For 10 crystals of space group P2/m that contain oxygen I calculated the formation energy and band gap with PBEsol, using CP2K, and the following table sets out the results. The mean atomic mass is taken from the formula, so it is not a calculated result like the rest of the table.

| crystal | formation energy (eV/atom) | band gap (eV) | mean atomic mass (u) |
|---|---|---|---|
| Pb4TeSeSO | −0.5394 | 0.000 | 135 |
| BaSrBi4O12 | −1.4105 | 1.515 | 70 |
| BaSrSb4O12 | −1.7661 | 3.030 | 50 |
| BaSrAs4O12 | −1.8166 | 3.276 | 40 |
| Na3Cr3GeO8 | −1.9731 | 1.637 | 28 |
| BaSrP4O12 | −2.4614 | 5.151 | 30 |
| ZrNb3O8 | −2.7418 | 0.000 | 41 |
| ZrSi3O8 | −2.7843 | 1.196 | 25 |
| BaSrNb4O12 | −2.8888 | 3.652 | 44 |
| ZrTi3O8 | −3.1737 | 1.926 | 30 |

The band gap drops steadily along BaSrP4O12 5.151 eV, BaSrAs4O12 3.276 eV, BaSrSb4O12 3.030 eV, BaSrBi4O12 1.515 eV, as the changing element moves down its group. Knowing the formation energy of a crystal in this table tells us little about its band gap. The mean band gap is 3.325 eV for the 5 crystals that contain strontium and 0.952 eV for all others.